Collected here are 12 films that contain manganese together with their net spin moment per atom and density of states near the Fermi level, as calculated in the unnamed code with r2SCAN. Before these calculations, the structures were relaxed with PBEsol, which is not the method used for the values themselves.

| crystal | crystal structure | film | net moment per atom (μB) | DOS within 0.2 eV of the Fermi level (states/eV per atom) |
|---|---|---|---|---|
| BaMn2P2(101) | – | 11 Å, P at the surface | 0.9 | 0.491 |
| MnBe3(111) | Cu3Au type | 5.6 Å | 0.5 | 0.491 |
| NbMnSi2(001) | P2_1 | 14.3 Å | 0.4 | 0.507 |
| ScMnNi2P2(010) | Pmc2_1 | 13.7 Å | 0.6 | 0.540 |
| CaMnBi2(100) | P4/nmm | 9.0 Å | 1.0 | 0.593 |
| MnFeNiPt(110) | P4mm | 5.7 Å | 2.1 | 0.615 |
| YMnSi(100) | P4/nmm | 9.7 Å | 0.9 | 0.633 |
| Mn2P(10-10) | P-62m | 20.8 Å | 1.8 | 0.661 |
| YMnAl(100) | P4/nmm | 8.4 Å | 1.0 | 0.788 |
| MnFe2Co(110) | P4/mmm | 7.8 Å | 2.6 | 0.821 |
| Mn3Sn(0001) | P6_3/mmc | 8.5 Å | 2.4 | 0.909 |
| Mn2Fe3(001) | Fmmm | 9.9 Å | 1.9 | 1.013 |

Crystals with a higher density of states near the Fermi level tend to have a larger net spin moment per atom as well. YMnAl(100) and MnFeNiPt(110) provide a counterexample. The density of states near the Fermi level of YMnAl(100) is higher (0.788 states/eV per atom against 0.615 states/eV per atom), but the net spin moment per atom of YMnAl(100) is smaller (1.0 μB against 2.1 μB). Among the crystals, 3 contain iron. Their density of states near the Fermi level averages 0.816 states/eV per atom, while that of the others averages 0.624 states/eV per atom.